Distance to the site's neighbours and change in volume per atom of point defects in crystals that contain cobalt

We calculated distance to the site's neighbours and change in volume per atom for 17 point defects in crystals that contain cobalt. The method was MACE-MPA-0, and the program was MACE.

| crystal | crystal structure | defect | mean distance to neighbours (Å) | change in volume (%) |
|---|---|---|---|---|
| ScCo3B2 | P6/mmm | 25% C | 1.971 | -1.9 |
| Co3Sn2S2 | R-3m | Ge-doped, cell of 28 atoms | 2.574 | -1.0 |
| CoMoGe | P-62m | Si-doped, cell of 27 atoms | 2.462 | -0.7 |
| NbCo2 | I4_1/amd | 6.25% Mn, −1% biaxial strain in the (001) plane | 2.359 | 0.1 |
| Fe3CoNiPd | Amm2 | 16.7% Pt | 2.618 | 0.1 |
| CoIr2Si6 | P-3m1 | Ga-doped, cell of 36 atoms | 2.726 | 0.3 |
| CoNiPtRu | P4mm | 25% Cu | 2.639 | 0.4 |
| Ti2NbAlCo8 | Pmm2 | Cu-doped, cell of 24 atoms | 2.381 | 0.4 |
| Al2CoRu | R-3m | Pd-doped, cell of 32 atoms | 2.745 | 1.2 |
| MnCoSb | half-Heusler | Cu-doped, cell of 24 atoms | 2.619 | 1.3 |
| CoSbS | P2_13 | 25% Ni | 2.478 | 1.4 |
| LaCo2P2 | I4/mmm | 25% Cl | 2.335 | 1.9 |
| FeCo | CsCl type | Au-doped, cell of 32 atoms | 2.587 | 2.0 |
| Fe6CoPt | P4/mmm | Au-doped, cell of 32 atoms | 2.580 | 2.0 |
| Mn2Co21B6 | Fm-3m | Pt-doped, cell of 29 atoms | 2.554 | 2.2 |
| CoTe2 | Pnnm | Zn-doped, cell of 24 atoms | 2.763 | 3.4 |
| Fe2CoNiB4 | Pm | 6.25% Al | 2.270 | 4.0 |

Between the change in volume per atom and the distance to the site's neighbours, this table shows no clear connection. The mean distance to the site's neighbours is 2.265 Å among the 3 crystals that contain boron. It is 2.562 Å among the others.